The mean nearest-neighbour distance, lattice parameter c and formation energy of crystals of space group P-62m that contain boron

The table below lists the mean nearest-neighbour distance, lattice parameter c and formation energy of 8 crystals of space group P-62m that contain boron. All values were calculated with PBEsol in GPAW 26.7.0.

| crystal | mean nearest-neighbour distance (Å) | c (Å) | formation energy (eV/atom) |
|---|---|---|---|
| NbMnB | 2.2658 | 3.06 | −0.6495 |
| Ni6BAs2 | 2.2179 | 3.08 | −0.3272 |
| NbFeB | 2.2561 | 3.18 | −0.6394 |
| ZrRuB | 2.4019 | 3.19 | −0.7252 |
| NbRuB | 2.3428 | 3.19 | −0.5664 |
| NbCoB | 2.2607 | 3.28 | −0.6177 |
| YRuB | 2.4959 | 3.40 | −0.2606 |
| Rb3Ta3B2O12 | 1.8534 | 3.93 | −2.6621 |

The formation energy and the lattice parameter c show no clear relation in this table. At 3.93 Å, the lattice parameter c of Rb3Ta3B2O12 is the largest in the table. At the other end stands NbMnB, with 3.06 Å.